Table of volume per atom, shear modulus, Debye temperature and longitudinal speed of sound for crystals that contain titanium

This table records the volume per atom, shear modulus, Debye temperature and longitudinal speed of sound calculated for 9 crystals that contain titanium. MACE was used with MACE-MPA-0+D3(BJ) throughout. These calculations did not establish that all of the crystals can be made. Some of them have been described only on paper.

```
crystal      structure  volume per atom (Å³)  shear modulus (GPa)  elastic Debye temperature (K)  longitudinal speed of sound (km/s)
TiPtSe2S2         P2/m                 19.53                 20.9                         218.90                                 3.1
TiGeN2O             Cc                 15.14                 31.3                         390.35                                 4.7
Ti4Ni4SiGe3      P-43m                 14.42                 72.4                         457.30                                 6.2
Hf2TiVO8            Cm                 13.37                 41.6                         370.52                                 5.6
Sr2ZrTiO6         P4/m                 13.09                 99.4                         612.57                                 7.5
BaTi2SnO6       P4/mmm                 12.50                 85.5                         546.27                                 7.1
Mg4ZrTiO8         C2/m                 11.38                 72.0                         644.11                                 8.2
MgTiO3            C2/m                 10.58                 70.3                         654.32                                 8.2
Li2TiTeO6           R3                 10.04                 94.8                         684.53                                 7.5
```

Crystals with a larger volume per atom mostly had a lower Debye temperature. The tendency did not hold for TiGeN2O and Hf2TiVO8. TiGeN2O had a volume per atom of 15.14 Å³ and a Debye temperature of 390.35 K, while Hf2TiVO8 had 13.37 Å³ and 370.52 K, so the larger volume per atom came with the higher Debye temperature. The volume per atom ranged from 10.04 Å³ for Li2TiTeO6 to 19.53 Å³ for TiPtSe2S2.